The table gives calculated values of the maximum gap near the Fermi level and change in volume per atom for 14 point defects in crystals that contain zirconium. The calculations were done in the unnamed code with PBEsol.

| crystal | crystal structure | defect | max. gap near the Fermi level (eV) | change in volume (%) |
|---|---|---|---|---|
| BaZrO3 | P6_3/mmc | P-doped, cell of 30 atoms | 0.9 | 2.39 |
| Ba2ZrTiO6 | Fm-3m | Nb-doped, cell of 40 atoms | 2.4 | 1.12 |
| ZrHfGe2O8 | I-4 | N-doped, cell of 24 atoms | 2.7 | 0.83 |
| Zr2SN2 | P6_3/mmc | 12.5% As | 0.4 | 0.75 |
| Zr3Ni3Sb4 | I-43d | Pt-doped, cell of 40 atoms | 0.4 | 1.16 |
| ZrTi2Pb3O9 | Pmm2 | N-doped, cell of 30 atoms | 1.9 | −0.05 |
| ZrTiO4 | Pmc2_1 | N-doped, cell of 24 atoms | 2.3 | 0.77 |
| ZrHfSi2O8 | Cm | Pd-doped, cell of 36 atoms | 1.8 | 2.53 |
| BaSrZr2O6 | I-42m | Hf-doped, cell of 40 atoms | 3.6 | −0.17 |
| ZrO2 | P2_1/c | 12.5% Lu | 3.8 | 1.59 |
| ZrHfTiGeO8 | I-4 | Nb-doped, cell of 48 atoms | 3.0 | −0.48 |
| ZrSiC2 | P6_3mc | Ta-doped, cell of 32 atoms | 0.4 | −1.01 |
| Ba2ZrO4 | I4/mmm | Ta-doped, cell of 35 atoms | 2.8 | −0.92 |
| ZrHfO4 | P-4m2 | 12.5% Bi | 2.9 | 1.60 |

The maximum gap near the Fermi level and the change in volume per atom do not seem to be related in any clear way for these crystals. The 11 crystals that contain oxygen have a mean maximum gap near the Fermi level of 2.6 eV, while the others have a mean maximum gap near the Fermi level of 0.4 eV.